Point defects in crystals that contain vanadium: maximum shift of a host atom, maximum atomic spin moment, defect formation energy and density of states near the Fermi level

For 7 point defects in crystals that contain vanadium, maximum shift of a host atom, maximum atomic spin moment, defect formation energy and density of states near the Fermi level were calculated with rev-vdW-DF2 using VASP 6.6.1. The results are given below.

```
crystal    crystal structure                                             defect  max. shift of a host atom (Å)  max. spin moment of an atom (μB)  defect formation energy (eV)  DOS within 0.4 eV of the Fermi level (states/eV per atom)
VMoTe4                 P-6m2                   O interstitial, cell of 25 atoms                            0.1                              0.85                         -1.72                                                        0.4
VFeTe4                 P-6m2                       Fe vacancy, cell of 23 atoms                            0.2                              0.80                          0.79                                                        0.7
VWS4                   P-6m2          S vacancy (next to 3 W), cell of 23 atoms                            0.0                              0.67                          3.39                                                        0.4
VMoS4                  P-6m2          S vacancy (next to 3 V), cell of 23 atoms                            0.6                              0.00                          1.87                                                        0.2
VMoTe3Se                P3m1  Mo-on-Te antisite (site 3 of 3), cell of 24 atoms                            0.2                              0.78                          4.16                                                        0.6
VCrTe2Se2              P-6m2                Te-on-Cr antisite, cell of 24 atoms                            0.2                              1.20                          3.50                                                        0.7
VMoSe2S2                P3m1  Mo-on-Se antisite (next to 3 V), cell of 24 atoms                            0.4                              0.00                          2.94                                                        0.2
```

Density of states near the Fermi level and defect formation energy do not follow each other in any evident way here. The defects carry no charge, and the pure elements serve as the reservoirs for exchanged atoms.